**Table of maximum atomic spin moments for crystals that contain manganese**

The table lists the maximum atomic spin moments of 11 crystals that contain manganese, calculated with LDA in GPAW. The formula, not the calculation, gives the mean atomic mass.

| crystal | structure | max. spin moment of an atom (μB) | mean atomic mass (u) |
|---|---|---|---|
| MnCoC2O6 | R-3 | 4.2 | 23.4 |
| CaMnO3 | P6_3/mmc | 2.5 | 28.6 |
| TiMn2AuO4 | Pmmm | 4.1 | 52.3 |
| Mn2Al2GePb | P4mm | 1.6 | 73.9 |
| Mg3MnTe4 | P-4m2 | 3.8 | 79.8 |
| MnGa4 | Im-3m | 0.2 | 66.8 |
| MnCdTe2 | P-3m1 | 3.6 | 105.6 |
| MnIr | P4/mmm | 0.8 | 123.6 |
| MnCoIrGe | F-43m | 3.1 | 94.7 |
| MnMoN2 | P6_3/mmc | 1.9 | 44.7 |
| MnSi2 | fluorite | 0.0 | 37.0 |

The maximum atomic spin moment ranges from 0.0 μB for MnSi2 to 4.2 μB for MnCoC2O6. The mean atomic mass shows no clear dependence on the maximum atomic spin moment in these data. Mean maximum atomic spin moment: 3.6 μB for the 3 crystals that contain oxygen, 1.9 μB for the rest.